In this section we compare 16 crystals that contain palladium. With SevenNet-l3i5 in SevenNet, we calculate their volume per atom, formation energy and density, which the table lists. We do not calculate the mean atomic mass. We take it from the formula of each crystal.

```
crystal,structure,mean atomic mass (u),volume per atom (Å³),formation energy (eV/atom),density (g/cm³)
CaPdH3,cubic perovskite,29.90,10.4,-0.5076,4.796
Fe3Ni7PdPt,Pmmm,73.32,11.9,-0.0783,10.240
MnFe2Ni7Pd2,Pmm2,65.86,12.0,-0.0595,9.118
Pd2PtRuSi4,Pm,77.67,14.8,-0.6071,8.724
Pd6SiGe2,P-62m,90.21,15.1,-0.5831,9.906
PdPt2IrSi4,Pm,100.14,15.2,-0.6552,10.938
NiPd2Si6,Immm,48.89,15.2,-0.2865,5.327
Pd3Pt2,Immm,141.88,15.5,-0.0436,15.190
PdPt2,P-3m1,165.53,15.6,-0.0216,17.603
PdPt3Si3Ge,Pm,106.07,15.7,-0.6128,11.190
MgPd,CsCl type,65.36,16.2,-0.7285,6.691
HfPdSi,Pnma,104.33,16.3,-0.9563,10.624
CoPdBiAs,Pmm2,112.31,18.4,-0.1568,10.130
YAlPd,P-62m,74.10,20.2,-0.8907,6.100
CePdBi,half-Heusler,151.84,27.1,-0.8514,9.321
La9Pd4Pt2,P1,137.74,28.3,-0.7846,8.082
```

Of all the crystals here, PdPt2 shows the highest density, at 17.603 g/cm³, while CaPdH3 shows the lowest density, at 4.796 g/cm³. As a rule, the table shows a higher mean atomic mass for crystals whose density is higher. The trend breaks for Fe3Ni7PdPt and La9Pd4Pt2. Although the density of Fe3Ni7PdPt is higher (10.240 g/cm³, compared with 8.082 g/cm³ for La9Pd4Pt2), the mean atomic mass of Fe3Ni7PdPt is lower (73.32 u, compared with 137.74 u). Although its atoms are heavier, La9Pd4Pt2 is less dense than Fe3Ni7PdPt because each atom occupies more space (28.3 Å³ compared with 11.9 Å³). Density equals mean atomic mass over volume per atom, so this difference decides the result.